### Films that contain germanium: mean nearest-neighbour distance, surface energy, electron affinity and ionisation energy

This table holds calculated values of the mean nearest-neighbour distance, surface energy, electron affinity and ionisation energy for 12 films that contain germanium. All calculations used PBEsol and were run in Quantum ESPRESSO 7.5.

```
crystal          crystal structure    film  mean nearest-neighbour distance (Å)  surface energy (J/m²)  electron affinity (eV)  ionisation energy (eV)
TiGeO4(100)                   Imm2   5.6 Å                                1.761                  0.160                     4.1                   7.973
GeSnO4(010)                   Cmmm  13.1 Å                                1.932                  1.106                     6.5                   7.475
SiGeN2O(001)                  P2_1   9.6 Å                                1.701                  1.582                     3.8                   6.519
ZnGeN2(100)                 Pna2_1   5.5 Å                                1.803                  1.583                     4.1                   5.740
PtGeSe(100)                 Pca2_1   6.0 Å                                2.402                  0.705                     4.7                   5.536
ZnTl2GeSe4(100)              I-42m   4.0 Å                                2.600                  0.253                     4.6                   5.487
MgGeN2(100)                 Pna2_1   8.2 Å                                1.851                  1.735                     3.5                   4.913
SiGePbC(11-20)                 R3m   3.8 Å                                2.038                  0.869                     4.0                   4.841
GeTe(11-20)                    R3m   6.2 Å                                2.672                  0.459                     4.4                   4.780
GePb2C(11-20)                  R3m   4.0 Å                                2.330                  0.476                     4.0                   4.468
Si3Ge2C(100)                 I-4m2   3.6 Å                                2.076                  0.909                     4.2                   4.315
NaAlGe(100)                 P4/nmm   4.2 Å                                2.631                  0.646                     3.0                   3.141
```

As a rule, the ionisation energy tends to be lower where the mean nearest-neighbour distance is larger. Against the tendency, the ionisation energy of PtGeSe(100) is higher than that of SiGePbC(11-20) (5.536 eV against 4.841 eV), even though PtGeSe(100) has the larger mean nearest-neighbour distance (2.402 Å against 2.038 Å). Compare ZnTl2GeSe4(100) (mean nearest-neighbour distance 2.600 Å, ionisation energy 5.487 eV) with NaAlGe(100) (mean nearest-neighbour distance 2.631 Å, ionisation energy 3.141 eV): close in the first, clearly apart in the second.